# Crystals that contain nitrogen: formation energy, volume per atom and longitudinal speed of sound

The table lists the formation energy, volume per atom and longitudinal speed of sound of 16 crystals that contain nitrogen. We calculate all values with MACE-MPA-0+D3(BJ) in MACE.

```
crystal              formation energy (eV/atom)  volume per atom (Å³)  longitudinal speed of sound (km/s)
GaIn5N6 (P3m1)                           -0.110                 15.10                                5.44
AlGa3InN5 (P2/m)                         -0.316                  9.85                                7.25
MgGeN2 (R-3m)                            -0.574                  9.61                                8.24
Al2InSi3C3N3 (P31m)                      -0.663                 11.01                                9.10
AlGa4InN6 (Cm)                           -0.680                 11.86                                7.04
GaB3N4 (P-43m)                           -0.866                  7.06                               11.15
Lu2AlGaIn2N6 (Pm)                        -0.869                 11.37                                6.15
Sc2AlGaIn2N6 (Pm)                        -0.877                 10.89                                7.59
YScIn2N4 (C2/m)                          -0.908                 12.71                                6.40
SiGe3N4O2 (P1)                           -0.970                 13.37                                6.43
TaNb3N4 (Pmm2)                           -1.115                 10.76                                7.87
Zr3Si3N8 (P-6)                           -1.180                 13.13                                5.65
La2AsN (Fd-3m)                           -1.411                 22.84                                4.39
Y2ScInN4 (P2/m)                          -1.412                 13.11                                7.32
Sc8Al2GaInN12 (P-1)                      -1.610                 10.69                                9.04
Y3Sc4N7 (R-3m)                           -1.971                 12.63                                8.78
```

At 11.15 km/s, the longitudinal speed of sound of GaB3N4 is the highest longitudinal speed of sound in the table. The lowest longitudinal speed of sound belongs to La2AsN, with 4.39 km/s. Crystals with a larger volume per atom tend to have a lower longitudinal speed of sound. The trend breaks for Y3Sc4N7 and AlGa3InN5. Although the volume per atom of Y3Sc4N7 is larger (12.63 Å³, compared with 9.85 Å³ for AlGa3InN5), the longitudinal speed of sound of Y3Sc4N7 is higher (8.78 km/s, compared with 7.25 km/s).